This screening covers 8 films with (11-20) faces. For each crystal, the ionisation energy, electron affinity and band gap were computed at the PBE level using GPAW 26.7.0. The crystal structures were relaxed beforehand with LDA.

| crystal | crystal structure | film | ionisation energy (eV) | electron affinity (eV) | band gap (eV) |
|---|---|---|---|---|---|
| Ga2BiAs(11-20) | R3m | 10.5 Å | 4.33 | 3.99 | 0.333 |
| SnPbTe2(11-20) | R-3m | 8.9 Å | 4.46 | 3.88 | 0.577 |
| Al2Ga2In2SbAs5(11-20) | – | 8 Å, Sb at the surface | 4.81 | 3.79 | 1.020 |
| HgZnTe2(11-20) | R3m | 8.8 Å | 4.96 | 3.72 | 1.244 |
| Mg2ZnCdO4(11-20) | P3m1 | 8.2 Å | 5.57 | 3.92 | 1.647 |
| MgCdTe2(11-20) | P3m1 | 9.1 Å | 5.61 | 3.43 | 2.188 |
| AlGaO3(11-20) | R3c | 4.9 Å | 6.79 | 4.66 | 2.129 |
| Li2NbBiO6(11-20) | R-3 | 10.3 Å | 7.11 | 5.96 | 1.153 |

There is a tendency for ionisation energy and band gap to move in the same direction. Crystals with a higher ionisation energy mostly show a larger band gap. Compare Li2NbBiO6(11-20) with Mg2ZnCdO4(11-20). The ionisation energy is 7.11 eV for Li2NbBiO6(11-20) and 5.57 eV for Mg2ZnCdO4(11-20). The band gap, however, is 1.153 eV for Li2NbBiO6(11-20) and 1.647 eV for Mg2ZnCdO4(11-20), so that of Li2NbBiO6(11-20) is smaller.